**Crystals of space group R-3m that contain sulfur: formation energy, lattice parameter c, band gap and mean nearest-neighbour distance**

For 6 crystals of space group R-3m that contain sulfur, the formation energy, lattice parameter c, band gap and mean nearest-neighbour distance given here were computed with RPBE, using SIESTA 5.4.2.

| crystal | formation energy (eV/atom) | c (Å) | band gap (eV) | mean nearest-neighbour distance (Å) |
|---|---|---|---|---|
| Mg2Al3InS8 | −1.064 | 18.52 | 1.8 | 2.485 |
| Mg2AlIn3S8 | −0.885 | 18.74 | 1.7 | 2.531 |
| ZrSn3S8 | −0.696 | 18.40 | 0.7 | 2.622 |
| Ni3Pb2S2 | −0.241 | 14.17 | 0.0 | 2.407 |
| Ni3Sn2S2 | −0.274 | 13.47 | 0.0 | 2.381 |
| Ni3SnPbS2 | −0.255 | 14.48 | 0.0 | 2.404 |

There is a broad tendency for the formation energy to move opposite to the band gap, so that a larger band gap mostly comes with a lower formation energy.

Calculated band gaps from RPBE usually come out smaller than the measured values.